## Calculated density and lattice parameter a for crystals of space group Pm-3m

Table of density and lattice parameter a, calculated with WC in ABINIT 10.8.3, covering 6 crystals of space group Pm-3m. Unlike the other columns, the mean atomic mass follows from the formula alone.

```json
[
  {"crystal": "Ca3BiAs", "density (g/cm³)": 4.14, "a (Å)": 5.45, "mean atomic mass (u)": 80.8},
  {"crystal": "Ca3BiP", "density (g/cm³)": 3.89, "a (Å)": 5.36, "mean atomic mass (u)": 72.0},
  {"crystal": "Ca3BiN", "density (g/cm³)": 5.01, "a (Å)": 4.85, "mean atomic mass (u)": 68.6},
  {"crystal": "YC6", "density (g/cm³)": 4.23, "a (Å)": 3.98, "mean atomic mass (u)": 23.0},
  {"crystal": "YB6", "density (g/cm³)": 3.75, "a (Å)": 4.08, "mean atomic mass (u)": 22.0},
  {"crystal": "SrB6", "density (g/cm³)": 3.47, "a (Å)": 4.18, "mean atomic mass (u)": 21.8}
]
```

Ca3BiAs has the largest lattice parameter a, at 5.45 Å. YC6 has the smallest, at 3.98 Å. The lattice parameter a broadly follows the mean atomic mass: a higher mean atomic mass usually comes with a larger lattice parameter a. Compare YC6 with SrB6: YC6 has the higher mean atomic mass (23.0 u against 21.8 u) but the smaller lattice parameter a (3.98 Å against 4.18 Å). The lattice parameter a goes up steadily as one element is swapped for the next down its group (Ca3BiN 4.85 Å, Ca3BiP 5.36 Å, Ca3BiAs 5.45 Å). The 3 crystals that contain calcium have a mean lattice parameter a of 5.22 Å, the others one of 4.08 Å.